# Crystals that contain indium: volume per atom and formation energy

Here we look at 13 crystals that contain indium. For each one, the table gives the volume per atom and formation energy, calculated with PBE using GPAW 26.7.0.

```json
[
  {"crystal": "AlIn2Sb2As", "structure": "Cm", "volume per atom (Å³)": 31.7, "formation energy (eV/atom)": -0.172},
  {"crystal": "In8Sb3As5", "structure": "Cm", "volume per atom (Å³)": 31.8, "formation energy (eV/atom)": -0.188},
  {"crystal": "In4SbAs3", "structure": "Amm2", "volume per atom (Å³)": 31.1, "formation energy (eV/atom)": -0.203},
  {"crystal": "La2LuInO6", "structure": "R3", "volume per atom (Å³)": 15.7, "formation energy (eV/atom)": -2.890},
  {"crystal": "TiInN2", "structure": "C2/m", "volume per atom (Å³)": 11.5, "formation energy (eV/atom)": -0.426},
  {"crystal": "In2O3", "structure": "Pbcn", "volume per atom (Å³)": 12.8, "formation energy (eV/atom)": -1.516},
  {"crystal": "GaInS2", "structure": "I222", "volume per atom (Å³)": 24.0, "formation energy (eV/atom)": -0.460},
  {"crystal": "ScInGeSe4", "structure": "I-4m2", "volume per atom (Å³)": 24.7, "formation energy (eV/atom)": -0.734},
  {"crystal": "AlInAsP", "structure": "Cm", "volume per atom (Å³)": 24.7, "formation energy (eV/atom)": -0.399},
  {"crystal": "InCd", "structure": "WC type", "volume per atom (Å³)": 25.3, "formation energy (eV/atom)": 0.041},
  {"crystal": "AlInAsP", "structure": "R3m", "volume per atom (Å³)": 24.8, "formation energy (eV/atom)": -0.360},
  {"crystal": "InTe", "structure": "I4/mcm", "volume per atom (Å³)": 33.2, "formation energy (eV/atom)": -0.286},
  {"crystal": "CrInO3", "structure": "R3c", "volume per atom (Å³)": 11.3, "formation energy (eV/atom)": -1.697}
]
```

The volume per atom spans a range from 11.3 Å³ for CrInO3 up to 33.2 Å³ for InTe. These are the smallest and largest values in the table. The formation energy and the volume per atom tend to go together here. In most cases, a crystal whose formation energy is higher also has a volume per atom that is larger, although there can be exceptions. InCd does not follow this pattern. Its formation energy of 0.041 eV/atom is higher than the -0.286 eV/atom of InTe, yet its volume per atom, 25.3 Å³, is smaller than that of InTe (33.2 Å³). If we pick out the 3 crystals that contain oxygen, their mean volume per atom comes to 13.3 Å³. The others have a mean volume per atom of 26.3 Å³.